Using the unnamed code with r2SCAN, I obtained the band gap and effective electron mass of 8 crystals of space group Imm2 that contain tellurium, listed in the table below. I derived the mean atomic mass from the chemical formula, not from the calculations.

\begin{tabular}{lrrr}
\hline
crystal & mean atomic mass (u) & band gap (eV) & electron mass (mₑ) \\
\hline
Mg5TeSe3S & 51.81 & 2.41 & 0.250 \\
Mg2Zn2CdTe5 & 92.98 & 1.93 & 0.149 \\
MgZn2Te3 & 89.64 & 2.12 & 0.145 \\
MgZnCdTe3 & 97.48 & 1.79 & 0.139 \\
Cd3TeSeS & 95.98 & 0.96 & 0.103 \\
Cd5TeSe3S & 95.86 & 0.91 & 0.099 \\
MgCdHgTe3 & 120.02 & 1.02 & 0.097 \\
Cd5Hg2Te6Se & 129.13 & 0.55 & 0.055 \\
\hline
\end{tabular}

There is a general tendency for the band gap to be larger when the effective electron mass is larger. This does not hold for Mg2Zn2CdTe5 and MgZn2Te3. Although the effective electron mass of Mg2Zn2CdTe5 is larger (0.149 mₑ compared with 0.145 mₑ), its band gap of 1.93 eV is smaller than the 2.12 eV of MgZn2Te3. The band gap ranges from 0.55 eV for Cd5Hg2Te6Se to 2.41 eV for Mg5TeSe3S. Separating the 5 crystals that contain magnesium from the rest gives mean band gaps of 1.85 eV and 0.81 eV, respectively.